Table of electron affinity and minimum direct gap for films that contain aluminium

This table covers 8 films that contain aluminium. Listed are electron affinity and minimum direct gap, calculated at the vdW-DF-cx level with SIESTA. Geometries come from an earlier relaxation with r2SCAN.

| crystal | crystal structure | film | electron affinity (eV) | minimum direct gap (eV) |
|---|---|---|---|---|
| Sc4AlN5(010) | Immm | 8.9 Å | 3.24 | 0.35 |
| Al2GaIn2As5(11-20) | R3m | 8.3 Å | 3.84 | 1.39 |
| ScAl3N4(11-20) | P3m1 | 8.0 Å | 2.32 | 2.54 |
| Al5AsP4(100) | Imm2 | 7.8 Å | 4.14 | 1.44 |
| Sc4AlGaN6(010) | C2/m | 13.8 Å | 2.41 | 0.65 |
| Al4SbAs2P(11-20) | P3m1 | 4.1 Å | 3.55 | 2.06 |
| Al3InN4(010) | Cm | 8.0 Å | 3.76 | 1.63 |
| AlN(10-10) | wurtzite | 16.2 Å | 2.86 | 2.92 |

No clear link between minimum direct gap and electron affinity appears in these data. The largest minimum direct gap in the table belongs to AlN(10-10) at 2.92 eV, the smallest to Sc4AlN5(010) at 0.35 eV.